The table below lists the elastic constant C12, Young's modulus and volume per atom of 9 crystals that contain oxygen, which we calculate with rigid-ion Morse in LAMMPS 22 Jul 2025. Keep in mind that the calculations do not tell us which of these crystals can be made. Some of them exist only on paper.

```
crystal                    C12 (GPa)  Young's modulus (GPa)  volume per atom (Å³)
BaZrO3 (cubic perovskite)         83                 262.30                  14.8
Ba2ZrTiO6 (P4/mmm)                97                 242.51                  13.8
Ba3ZrTi2O9 (P-3m1)               108                 227.17                  13.4
MgAl2O4 (spinel)                 182                 213.03                   9.4
ZrTiMn2O6 (R3)                   116                 172.03                  11.7
Ba2Zr2Ge3O12 (R-3)               147                 147.46                  12.5
Sr2CaO3 (P-3m1)                   50                 121.90                  15.8
Sr4ZrO6 (R-3c)                    60                  86.41                  16.3
LiScO2 (P4_12_12)                 75                  48.40                  13.5
```

The table shows a tendency for elastic constant C12 to fall where volume per atom rises. Compare BaZrO3 with LiScO2: BaZrO3 has the larger volume per atom, 14.8 Å³ against 13.5 Å³, while its elastic constant C12 of 83 GPa is higher than the 75 GPa of LiScO2. At the top of the range for elastic constant C12 stands MgAl2O4 with 182 GPa. At the bottom stands Sr2CaO3 with 50 GPa.